Values of shear modulus and formation energy were calculated for 13 crystals that contain carbon using PET-OMAD-S in UPET 0.3.1 and are tabulated here.

| crystal | shear modulus (GPa) | formation energy (eV/atom) |
|---|---|---|
| TiRuMo2C2 (Imm2) | 111 | -0.196 |
| SrZrB4C4 (P4/m) | 127 | -0.285 |
| ZrNb2CN2 (P3m1) | 131 | -1.209 |
| TaSi7C8 (P3m1) | 125 | -0.171 |
| Ti5Mo2C3N4 (Imm2) | 156 | -1.221 |
| HfTa6NbC4 (Cm) | 103 | -0.646 |
| Hf4C3N (Pm-3m) | 172 | -1.308 |
| Nb2Ge3C5 (R3m) | 79 | 0.393 |
| TiVMoC2 (R3m) | 103 | -0.549 |
| Zr2Hf2CN3 (Imm2) | 153 | -1.760 |
| TiTa2VC4 (P2/m) | 166 | -0.724 |
| TaNbVC3 (I4mm) | 164 | -0.576 |
| Ge7Sn3C2 (Cm) | 35 | 0.426 |

Across the table, Ge7Sn3C2 is at the top end of the formation energy range with 0.426 eV/atom, and Zr2Hf2CN3 is at the bottom end with -1.760 eV/atom. Ranked by shear modulus, the crystals largely fall in the reverse order in formation energy, but the match is not exact. Compare SrZrB4C4 and HfTa6NbC4: the shear modulus is 127 GPa for SrZrB4C4 and 103 GPa for HfTa6NbC4, so SrZrB4C4 has the higher shear modulus. Its formation energy is nevertheless higher, at -0.285 eV/atom against -0.646 eV/atom. The tendency also fails for TiTa2VC4 relative to Zr2Hf2CN3. The shear modulus of TiTa2VC4 is higher (166 GPa compared with 153 GPa), whereas its formation energy is higher, with -0.724 eV/atom compared with -1.760 eV/atom. Of the crystals listed, 4 contain nitrogen. Their mean formation energy is -1.375 eV/atom, while the others average -0.259 eV/atom.